For 14 crystals of space group P4/mmm, the table gives the density and density of states near the Fermi level obtained from r2SCAN calculations in the unnamed code. Unlike the other columns, the mean atomic mass comes from the formula rather than from the calculations.

```
crystal   density (g/cm³)  DOS within 0.2 eV of the Fermi level (states/eV per atom)  mean atomic mass (u)
NbCu2Pt            11.958                                                       1.08                 103.8
Ti3Ni2Mo            6.971                                                       1.07                  59.5
ScHfCu2             8.589                                                       0.95                  87.6
SrLiO2              3.974                                                       0.85                  31.6
Ta5CoMo4           13.847                                                       0.65                 134.7
TiTa3Ru2           13.577                                                       0.61                 132.1
Ni5SiAs             8.128                                                       0.55                  56.6
NbAu3              16.248                                                       0.54                 171.0
ZrNbV2N4            6.768                                                       0.50                  42.8
ZrTi2VN4            6.047                                                       0.50                  36.7
KSrTi2O6            4.403                                                       0.45                  31.8
Al4Ni5Cu            6.685                                                       0.45                  46.5
InAg2Sn             8.854                                                       0.32                 112.3
TaCrC2             10.301                                                       0.21                  64.2
```

The density ranges from 3.974 g/cm³ for SrLiO2 to 16.248 g/cm³ for NbAu3. Where the mean atomic mass is higher, the density is usually higher too. The tendency does not hold for Ti3Ni2Mo and Ni5SiAs. Of the two, Ti3Ni2Mo has the higher mean atomic mass (59.5 u against 56.6 u), while its density is lower: 6.971 g/cm³ against 8.128 g/cm³. In spite of the heavier atoms of Ti3Ni2Mo, each one takes up 14.17 Å³ against 11.57 Å³ in Ni5SiAs, and this makes Ti3Ni2Mo the less dense crystal. The 3 crystals that contain tantalum have a mean density of 12.575 g/cm³, the others one of 8.057 g/cm³.